Calculations with PET-OMAD-S in UPET 0.3.1 give the mean nearest-neighbour distance and surface energy of the 9 films with (110) faces that contain ruthenium collected in the table.

| crystal | crystal structure | film | mean nearest-neighbour distance (Å) | surface energy (J/m²) |
|---|---|---|---|---|
| AlCuRu(110) | half-Heusler | 9.9 Å | 2.4352 | 0.181 |
| LiGa2Ru(110) | Heusler | 4.3 Å | 2.5184 | 1.022 |
| MgZrGaRu(110) | F-43m | 4.5 Å | 2.5537 | 1.322 |
| RuO2(110) | Pa-3 | 6.8 Å | 1.8909 | 1.910 |
| TiNbRu2(110) | Heusler | 4.4 Å | 2.5407 | 2.110 |
| TiRu2Sn(110) | Heusler | 8.8 Å | 2.5749 | 2.173 |
| TiAlRu2(110) | Heusler | 8.5 Å | 2.5460 | 2.609 |
| TiRu(110) | CsCl type | 10.9 Å | 2.5873 | 2.623 |
| Ta3Ru(110) | P4/mmm | 6.8 Å | 2.6886 | 2.734 |

The mean nearest-neighbour distance ranges from 1.8909 Å for RuO2(110) to 2.6886 Å for Ta3Ru(110). On the whole, the mean nearest-neighbour distance is larger where the surface energy is higher, though the tendency is not without exceptions. Not every pair fits, however. For RuO2(110) and LiGa2Ru(110) the surface energy is 1.910 J/m² and 1.022 J/m², and the mean nearest-neighbour distance is 1.8909 Å and 2.5184 Å, so the higher surface energy here goes with the smaller mean nearest-neighbour distance.